Results for crystals of space group P-62m that contain silver, density, formation energy and lattice parameter a

What follows is a table of density, formation energy and lattice parameter a for 8 crystals of space group P-62m that contain silver, computed with PBEsol in GPAW. The column for mean atomic mass doesn't depend on the calculations at all, only on the formula.

```
crystal      density (g/cm³)  formation energy (eV/atom)  mean atomic mass (u)   a (Å)
GaAg2                   9.73                       −0.09                    95  7.6171
Zr3Al3Ag2Pd             6.96                       −0.48                    75  6.7373
YAgSi                   6.46                       −0.69                    75  6.9407
CaAgAs                  5.97                       −0.80                    74  7.1064
CaAgP                   5.16                       −0.81                    60  6.9314
Li5AgTe3                3.91                       −0.65                    58  7.8851
Rb5AgTe3                3.58                       −0.75                   102  9.6853
K5AgSe3                 2.81                       −0.83                    60  8.7955
```

By and large, the density is higher for crystals whose formation energy is higher. An exception shows up with Li5AgTe3, whose formation energy of −0.65 eV/atom is higher than that of CaAgAs (−0.80 eV/atom). Its density, 3.91 g/cm³, is nonetheless lower than the 5.97 g/cm³ of CaAgAs. Another case that goes against the trend is Rb5AgTe3 versus CaAgP. Rb5AgTe3 has the higher formation energy (−0.75 eV/atom against −0.81 eV/atom), yet its density of 3.58 g/cm³ is lower than the 5.16 g/cm³ of CaAgP.